Below are the longitudinal speed of sound, Debye temperature and formation energy of 11 crystals that contain zinc, all calculated with PET-OMat-S using UPET 0.3.1.

| crystal | longitudinal speed of sound (km/s) | elastic Debye temperature (K) | formation energy (eV/atom) |
|---|---|---|---|
| HgZnTe2 (P6_3mc) | 3.0 | 161.51 | -0.30 |
| Zn3Pt3Sn2 (Pm) | 3.3 | 194.73 | -0.38 |
| ZnBeCd3Te4Se (C222) | 3.5 | 197.97 | -0.46 |
| Zn7Te5Se2 (R3m) | 3.7 | 219.77 | -0.52 |
| ZnCdSe2 (Pmc2_1) | 3.8 | 215.89 | -0.66 |
| Mg4ZnTe3S2 (R3m) | 4.2 | 229.92 | -0.96 |
| Zn2GeSnAs4 (Aem2) | 4.2 | 271.04 | -0.14 |
| ZnAlSbSe (R3m) | 4.3 | 265.96 | -0.41 |
| Zn4HgS5 (R3m) | 4.6 | 293.84 | -0.66 |
| ZnSiSbAs (I2_12_12_1) | 4.6 | 303.44 | -0.05 |
| ScZnCu (Cmcm) | 4.9 | 332.32 | -0.31 |

Of the crystals in the table, ZnSiSbAs has the highest formation energy, at -0.05 eV/atom, and Mg4ZnTe3S2 has the lowest formation energy, at -0.96 eV/atom. Across the table, the Debye temperature and the formation energy vary without a clear pattern between them.

The calculations here do not establish that each crystal can be made. A few of them exist only on paper.